Crystals that contain tantalum and their calculated minimum optical phonon frequency, volume per atom and transverse speed of sound

Using MACE-MPA-0 in MACE, we obtain the minimum optical phonon frequency, volume per atom and transverse speed of sound of 14 crystals that contain tantalum. The table below lists the results.

```
crystal              min. optical phonon at Γ (cm⁻¹)  volume per atom (Å³)  transverse speed of sound (km/s)
Ta3SnTe6 (P6_3/mcm)                             17.6                29.646                               1.6
Ta3Ru2W (P4/mmm)                                62.4                16.408                               2.3
TaGaO4 (Pmc2_1)                                 27.3                12.641                               2.5
TaAlCoRh (P4mm)                                 90.9                13.897                               2.8
TaAlPb2O6 (Fm-3m)                               20.4                12.543                               2.9
TaNbAl2O8 (I-4)                                154.7                10.024                               3.0
Na2TaNbO6 (R-3)                               −121.3                12.309                               3.1
Ta2Co11NiMo2 (Amm2)                             86.6                11.889                               3.1
TaAg2AsO6 (R-3)                                 73.0                11.547                               3.1
TaNbSiC (P4/mmm)                               −30.4                13.878                               3.3
TaVWC3 (Imm2)                                   79.4                10.276                               3.6
ZrTaNb2N4 (Cm)                                  97.6                11.308                               3.8
TiTa2VC4 (P4/mmm)                              126.0                10.410                               4.6
TaVBe2C2 (P-6m2)                               184.4                 8.484                               4.9
```

Ta3SnTe6 has the largest volume per atom in the table, 29.646 Å³, and TaVBe2C2 has the smallest, 8.484 Å³. In most cases, a crystal with a higher transverse speed of sound has a smaller volume per atom. An exception is TaNbSiC: its transverse speed of sound of 3.3 km/s is higher than that of TaNbAl2O8 (3.0 km/s), while its volume per atom of 13.878 Å³ is larger than that of TaNbAl2O8 (10.024 Å³). The mean volume per atom is 9.723 Å³ among the 3 crystals that contain vanadium and 14.190 Å³ among the others. A negative value in this table stands for an imaginary frequency, and it indicates that the structure does not remain stable in this form.